Calculated densities of states near the Fermi level for crystals that contain nickel

This table holds the calculated densities of states near the Fermi level of 16 crystals that contain nickel. The calculations were done in SIESTA at the PBE level. The mean atomic mass in the table is not a calculated result. It follows directly from the formula.

| crystal | DOS within 0.2 eV of the Fermi level (states/eV per atom) | mean atomic mass (u) |
|---|---|---|
| Al4NiPtIr2 (Pm) | 0.391 | 93 |
| MnAl2Ni (P4/mmm) | 0.470 | 42 |
| InNi2Sb (P2_1) | 0.471 | 88 |
| InNi2Sb (Pmma) | 0.474 | 88 |
| Zn2AlNi3 (P4/mmm) | 0.485 | 56 |
| MgNiBi (half-Heusler) | 0.510 | 97 |
| RbFeNiAs2 (I-4m2) | 0.522 | 70 |
| TiNiRuSi2 (I-4m2) | 0.601 | 53 |
| CoNi3Sn4 (P2/m) | 0.619 | 89 |
| In3Ni3Sb2 (Pmm2) | 0.661 | 96 |
| Fe2NiRuB2 (Fmm2) | 0.786 | 49 |
| CoNiSb2 (P4mm) | 0.833 | 90 |
| FeNi2Rh (Pmm2) | 0.838 | 69 |
| NiMo (P4/mmm) | 1.097 | 77 |
| NiCuRu2 (Pmmm) | 1.236 | 81 |
| Co4NiRh2 (Imm2) | 1.312 | 71 |

If you sort the crystals by mean atomic mass, the density of states near the Fermi level does not rise or fall in any clear pattern. The mean atomic mass is almost equal for RbFeNiAs2 (70 u) and Co4NiRh2 (71 u). Their density of states near the Fermi level differs clearly, with 0.522 states/eV per atom against 1.312 states/eV per atom.